Below you'll find density, effective electron mass and mean nearest-neighbour distance for 19 crystals of four elements. These are calculated values. I used VASP with PBEsol. The mean atomic mass follows from the formula alone. The calculations don't give it.

```
crystal      structure  density (g/cm³)  electron mass (mₑ)  mean atomic mass (u)  mean nearest-neighbour distance (Å)
Pb2SbPO6          Pmm2              7.5                0.36                  66.3                               1.9267
BaBiAsO6          P312              6.2                0.47                  57.5                               1.9871
MgCdHgTe3         P3m1              5.9                0.03                 120.0                               2.8014
MgZnHgTe3           Cm              5.8                0.07                 112.2                               2.6875
Mg2Hg2Te3S        Pmm2              5.8                0.07                 108.1                               2.6417
Zn3Cd3Te5S          Cm              5.7                0.08                 100.3                               2.5926
Cd4TeSe2S         Pmm2              5.5                0.05                  95.9                               2.6273
YAl2GaN4          P2/m              5.5                0.27                  33.6                               2.0886
InSi2SbO8        I-4m2              5.4                0.29                  35.1                               1.7173
Sc2CuAgO4        P-6m2              5.2                0.77                  40.7                               1.9773
Sc3AlGa4O12         R3              5.1                0.43                  31.6                               1.9454
BaCaTi2O6         Imm2              5.0                0.89                  36.9                               2.0202
MgZn6HgS8         P3m1              4.5                0.18                  54.6                               2.3439
Mg3Zn4Se4S3       Imm2              3.9                0.16                  53.3                               2.4182
Rb2TlBiCl6       Fm-3m              3.7                0.27                  79.7                               2.9717
Al5Ga3C2O8          P1              3.5                0.35                  27.6                               1.8226
Al4Ga4AsP7        P3m1              3.4                0.31                  42.4                               2.3676
Na3BSeS2          C2/c              2.5                1.18                  31.8                               2.2708
KNiPS4        P4_2/mnm              2.3                1.04                  36.7                               2.2451
```

If you sort by mean atomic mass, the mean nearest-neighbour distance mostly rises along with it. A higher mean atomic mass tends to mean a larger mean nearest-neighbour distance. It doesn't hold for every pair. Pb2SbPO6 has a mean atomic mass of 66.3 u and Na3BSeS2 one of 31.8 u. Still, the mean nearest-neighbour distance of Pb2SbPO6 (1.9267 Å) is smaller than that of Na3BSeS2 (2.2708 Å). For mean nearest-neighbour distance, Rb2TlBiCl6 is at the top with 2.9717 Å. InSi2SbO8 is at the bottom with 1.7173 Å.